We report here the longitudinal speed of sound and Debye temperature of 11 crystals that contain iron, each calculated with EAM in LAMMPS 22 Jul 2025.

```
crystal     structure  longitudinal speed of sound (km/s)  elastic Debye temperature (K)
FeNi5            Pmmm                                 6.3                         517.42
Fe6CoPt        P4/mmm                                 5.5                         418.56
Fe6Co5Ni         Pmmm                                 5.6                         409.88
Fe2CoNi4Pd       C2/m                                 5.0                         373.73
TaFe3           Fm-3m                                 5.1                         355.84
Fe3Ni8Au         Pmmm                                 4.8                         354.27
Fe5Pd4Pt       P4/mmm                                 4.8                         315.60
FePd5              Cm                                 4.8                         297.10
FeCoNiPt         P4mm                                 4.3                         281.01
Fe2NiPt          Pmmm                                 4.2                         269.12
Fe3CoPt3           Cm                                 3.6                         219.21
```

Across the table, longitudinal speed of sound and Debye temperature broadly rise together. For Fe6Co5Ni and Fe6CoPt, the trend does not hold: the longitudinal speed of sound is 5.6 km/s for Fe6Co5Ni and 5.5 km/s for Fe6CoPt, whereas the Debye temperature is 409.88 K and 418.56 K, respectively, so the Debye temperature of Fe6Co5Ni is lower. The 5 crystals that contain platinum have a mean longitudinal speed of sound of 4.5 km/s, compared with 5.3 km/s for the rest.